For 13 point defects in crystals that contain boron, the table gives the maximum shift of a host atom, outward shift of the neighbours and defect formation energy, as calculated with PET-OMat-S+D3(BJ) in UPET 0.3.1.

| crystal | crystal structure | defect | max. shift of a host atom (Å) | mean outward shift of neighbours (Å) | defect formation energy (eV) |
|---|---|---|---|---|---|
| Sr2MgB2S6 | C2/m | Sr vacancy, cell of 32 atoms | 1.04 | 0.07 | 5.94 |
| BSbO4 | I-4 | Sb vacancy, cell of 23 atoms | 0.70 | 0.40 | 10.53 |
| Al2GaB3N6 | Cm | B vacancy (site 3 of 3), cell of 35 atoms | 0.63 | 0.42 | 5.82 |
| RbBe2BO3F2 | R32 | Be vacancy, cell of 35 atoms | 0.37 | 0.09 | 9.93 |
| Al3BN4 | Cmc2_1 | B vacancy, cell of 31 atoms | 0.34 | 0.30 | 8.02 |
| B6As | R-3m | As vacancy, cell of 27 atoms | 0.34 | 0.03 | 5.57 |
| Al3GaB2N6 | Cm | N vacancy (site 6 of 6), cell of 35 atoms | 0.32 | 0.25 | 4.63 |
| BP | I-4m2 | P-on-B antisite, +1.6% biaxial strain in the (001) plane, cell of 32 atoms | 0.20 | 0.20 | 1.38 |
| AlB2P3 | P3m1 | B-on-P antisite (next to 4 B), cell of 24 atoms | 0.16 | −0.14 | 2.69 |
| AlBN2 | P3m1 | B-on-N antisite (next to 1 Al and 3 B), cell of 36 atoms | 0.14 | 0.07 | 5.00 |
| AlBPN | R3m | N vacancy, cell of 27 atoms | 0.07 | −0.02 | 4.67 |
| BAs | zinc blende | B vacancy, cell of 53 atoms | 0.06 | −0.06 | 2.00 |
| SrB6 | Pm-3m | Sr vacancy, cell of 55 atoms | 0.01 | −0.01 | 2.17 |

Crystals with a larger outward shift of the neighbours mostly have a larger maximum shift of a host atom as well. This does not hold for the B vacancy in Al3BN4 and the Sr vacancy in Sr2MgB2S6. The outward shift of the neighbours of the B vacancy in Al3BN4, 0.30 Å, exceeds the 0.07 Å of the Sr vacancy in Sr2MgB2S6, but the maximum shift of a host atom of the B vacancy in Al3BN4 is smaller: 0.34 Å against 1.04 Å. The Sr vacancy in SrB6 and the B-on-P antisite in AlB2P3 also depart from the tendency: the outward shift of the neighbours of the Sr vacancy in SrB6, −0.01 Å, is larger than that of the B-on-P antisite in AlB2P3, −0.14 Å, but the maximum shift of a host atom of the Sr vacancy in SrB6, 0.01 Å, is smaller than that of the B-on-P antisite in AlB2P3, 0.16 Å. The B vacancy in Al2GaB3N6 has the largest outward shift of the neighbours in the table, 0.42 Å, and the B-on-P antisite in AlB2P3 the smallest, −0.14 Å. The energies below are for neutral defects, with the pure elements as the source and sink of exchanged atoms.